The table gives the electron affinity, minimum direct gap and ionisation energy calculated for 15 films that contain oxygen. The calculations were performed with VASP at the HSEsol level. Prior to these calculations, all structures were relaxed at the PBEsol level.

| crystal | crystal structure | film | electron affinity (eV) | minimum direct gap (eV) | ionisation energy (eV) |
|---|---|---|---|---|---|
| Ag2O(111) | Pn-3m | 10.9 Å | 4.4 | 1.473 | 5.8 |
| SiGeN2O(010) | Cm | 7.5 Å | 4.4 | 3.129 | 7.4 |
| HfTiO4(001) | P2/c | 10.1 Å | 3.4 | 3.708 | 7.1 |
| TiSiN2O(010) | Cc | 11.6 Å | 2.9 | 3.125 | 6.1 |
| ScInCu2O4(010) | C2/m | 4.9 Å | 3.3 | 1.874 | 5.1 |
| HfO2(100) | – | 7 Å, O at the surface | 1.7 | 5.358 | 6.9 |
| ZrTiO4(100) | I-4m2 | 3.9 Å | 3.0 | 5.569 | 8.3 |
| TiGeO4(100) | Pmn2_1 | 8.7 Å | 3.8 | 3.847 | 7.7 |
| Cu2O(111) | Pn-3m | 4.9 Å | 4.1 | 2.078 | 6.1 |
| SnSO(001) | P2_13 | 5.7 Å | 5.4 | 1.415 | 6.8 |
| Ba2SO(11-20) | R-3m | 8.3 Å | 1.4 | 3.130 | 4.5 |
| MgZn3O4(11-20) | R3m | 8.1 Å | 3.8 | 3.165 | 6.9 |
| BeO(001) | P4_2/mnm | 6.7 Å | 1.4 | 6.851 | 8.2 |
| SiGeO4(100) | P-42_1m | 8.6 Å | 5.0 | 4.876 | 9.8 |
| Al2CO(11-20) | R3m | 9.7 Å | 4.5 | 0.903 | 5.4 |

On the whole, crystals with a larger minimum direct gap are found to have a higher ionisation energy. An exception is found for Ba2SO(11-20) and SnSO(001). The minimum direct gap of Ba2SO(11-20) is larger (3.130 eV against 1.415 eV), yet its ionisation energy is lower (4.5 eV against 6.8 eV). Although SiGeN2O(010) and Ba2SO(11-20) have nearly equal values of the minimum direct gap, 3.129 eV and 3.130 eV, the ionisation energy is 7.4 eV for SiGeN2O(010) and 4.5 eV for Ba2SO(11-20).